This table gives the effective hole mass and band gap of 9 crystals that contain arsenic. Every value was computed with TASK using GPAW. Structures used here were relaxed beforehand with PBEsol.

| crystal | structure | hole mass (mₑ) | band gap (eV) |
|---|---|---|---|
| Sc2AsPO8 | I-4m2 | 3.07 | 5.5 |
| NaMgAs | P4/nmm | 0.51 | 3.0 |
| Ca2AsI | R-3m | 0.76 | 2.5 |
| MgHfAs2 | I-42d | 1.54 | 2.0 |
| SrGa2As2 | P2_1/c | 0.71 | 2.0 |
| ZrCoAs | half-Heusler | 1.00 | 1.5 |
| NaMnAs | P4/nmm | 0.46 | 1.4 |
| PtAsN | P2_13 | 0.38 | 1.0 |
| PtAs2 | Pa-3 | 0.19 | 0.5 |

Among all entries, Sc2AsPO8 shows the largest effective hole mass (3.07 mₑ) and PtAs2 the smallest (0.19 mₑ). Effective hole mass and band gap tend to rise together here: where the effective hole mass is larger, the band gap is usually larger too. Consider ZrCoAs and NaMgAs. Although the effective hole mass of ZrCoAs is larger (1.00 mₑ against 0.51 mₑ), its band gap is smaller: 1.5 eV against 3.0 eV.